# Point defects in crystals that contain arsenic: density of states near the Fermi level, distance to the site's neighbours and change in volume per atom

For 14 point defects in crystals that contain arsenic, we calculated the density of states near the Fermi level, distance to the site's neighbours and change in volume per atom with r2SCAN in the unnamed code, and the results are gathered in the table below.

```json
[
  {"crystal": "ThSc3As4", "crystal structure": "Pm-3m", "defect": "12.5% Sn", "DOS within 0.4 eV of the Fermi level (states/eV per atom)": 0.258, "mean distance to neighbours (Å)": 2.9275, "change in volume (%)": 2.422},
  {"crystal": "BaZnCuAs2", "crystal structure": "I-4m2", "defect": "20% Ni", "DOS within 0.4 eV of the Fermi level (states/eV per atom)": 0.377, "mean distance to neighbours (Å)": 2.3149, "change in volume (%)": -0.886},
  {"crystal": "NaLiSn4As4", "crystal structure": "P2/m", "defect": "In-doped, cell of 30 atoms", "DOS within 0.4 eV of the Fermi level (states/eV per atom)": 0.206, "mean distance to neighbours (Å)": 2.6660, "change in volume (%)": 0.861},
  {"crystal": "Ti4As3", "crystal structure": "I-43d", "defect": "V-doped, cell of 28 atoms", "DOS within 0.4 eV of the Fermi level (states/eV per atom)": 0.771, "mean distance to neighbours (Å)": 2.6918, "change in volume (%)": -0.558},
  {"crystal": "Zr2As3P", "crystal structure": "Pm", "defect": "12.5% Hf", "DOS within 0.4 eV of the Fermi level (states/eV per atom)": 0.149, "mean distance to neighbours (Å)": 2.8187, "change in volume (%)": -0.266},
  {"crystal": "Th4AsP3", "crystal structure": "Im-3m", "defect": "Ge-doped, cell of 32 atoms", "DOS within 0.4 eV of the Fermi level (states/eV per atom)": 0.657, "mean distance to neighbours (Å)": 3.0898, "change in volume (%)": 0.147},
  {"crystal": "TaNb3AsP3", "crystal structure": "Cm", "defect": "Ge-doped, cell of 24 atoms", "DOS within 0.4 eV of the Fermi level (states/eV per atom)": 0.269, "mean distance to neighbours (Å)": 2.5990, "change in volume (%)": 0.938},
  {"crystal": "CaFe2As2", "crystal structure": "I4/mmm", "defect": "Ru-doped, cell of 25 atoms", "DOS within 0.4 eV of the Fermi level (states/eV per atom)": 0.556, "mean distance to neighbours (Å)": 2.3745, "change in volume (%)": 1.315},
  {"crystal": "TlBAsP", "crystal structure": "R3m", "defect": "25% Ge", "DOS within 0.4 eV of the Fermi level (states/eV per atom)": 0.152, "mean distance to neighbours (Å)": 2.2079, "change in volume (%)": -1.665},
  {"crystal": "BaCu6As2", "crystal structure": "P4/mmm", "defect": "12.5% Ge", "DOS within 0.4 eV of the Fermi level (states/eV per atom)": 0.295, "mean distance to neighbours (Å)": 2.4387, "change in volume (%)": 0.063},
  {"crystal": "GaIn3Sb2As2", "crystal structure": "Pm", "defect": "25% Sn", "DOS within 0.4 eV of the Fermi level (states/eV per atom)": 0.355, "mean distance to neighbours (Å)": 2.8885, "change in volume (%)": -0.312},
  {"crystal": "Ga2In2Sb3As", "crystal structure": "R3m", "defect": "Pb-doped, cell of 32 atoms", "DOS within 0.4 eV of the Fermi level (states/eV per atom)": 0.099, "mean distance to neighbours (Å)": 2.8991, "change in volume (%)": 1.338},
  {"crystal": "InAs", "crystal structure": "rock salt", "defect": "Pb-doped, cell of 32 atoms", "DOS within 0.4 eV of the Fermi level (states/eV per atom)": 0.516, "mean distance to neighbours (Å)": 2.9505, "change in volume (%)": 1.035},
  {"crystal": "Ga5Sb4As", "crystal structure": "R3m", "defect": "25% Te", "DOS within 0.4 eV of the Fermi level (states/eV per atom)": 0.263, "mean distance to neighbours (Å)": 2.7296, "change in volume (%)": 3.789}
]
```

In this table, the density of states near the Fermi level and the change in volume per atom show no clear relation to each other. The density of states near the Fermi level ranges from 0.099 states/eV per atom for Pb-doped Ga2In2Sb3As up to 0.771 states/eV per atom for V-doped Ti4As3.